Results for films that contain platinum: work function and density of states near the Fermi level

The table below lists the work function and density of states near the Fermi level of 10 films that contain platinum, all calculated with BLYP in SIESTA. Structural relaxation was carried out separately, with PBE, ahead of these calculations.

| crystal | crystal structure | film | work function (eV) | DOS within 0.2 eV of the Fermi level (states/eV per atom) |
|---|---|---|---|---|
| PtRh(11-20) | R-3m | 9.7 Å | 4.572 | 1.928 |
| Ni2PtRu(100) | – | 9 Å, Ru at the surface | 4.561 | 1.695 |
| NiPt(100) | – | 9 Å, Pt at the surface | 4.932 | 1.633 |
| Ni2PdPt(100) | – | 9 Å, Pd at the surface | 4.623 | 1.531 |
| PtRu2(010) | Immm | 7.6 Å | 4.513 | 1.480 |
| Ni2CuPt(100) | – | 9 Å, Cu at the surface | 4.333 | 1.308 |
| CuAu2Pt3(100) | C2/m | 17.3 Å | 4.911 | 0.587 |
| Pt2SiGe(010) | P2_1/m | 5.5 Å | 4.333 | 0.475 |
| MnPtSb(110) | half-Heusler | 11.0 Å | 4.085 | 0.377 |
| PtSi4(101) | P4/nbm | 7.3 Å | 4.131 | 0.304 |

On the whole, the work function rises with the density of states near the Fermi level. The trend does not hold for Ni2PtRu(100) and CuAu2Pt3(100). Although the density of states near the Fermi level of Ni2PtRu(100) is higher (1.695 states/eV per atom versus 0.587 states/eV per atom), its work function (4.561 eV) is smaller than that of CuAu2Pt3(100) (4.911 eV). At the top end of the work function values sits NiPt(100) with 4.932 eV. At the bottom end is MnPtSb(110) with 4.085 eV.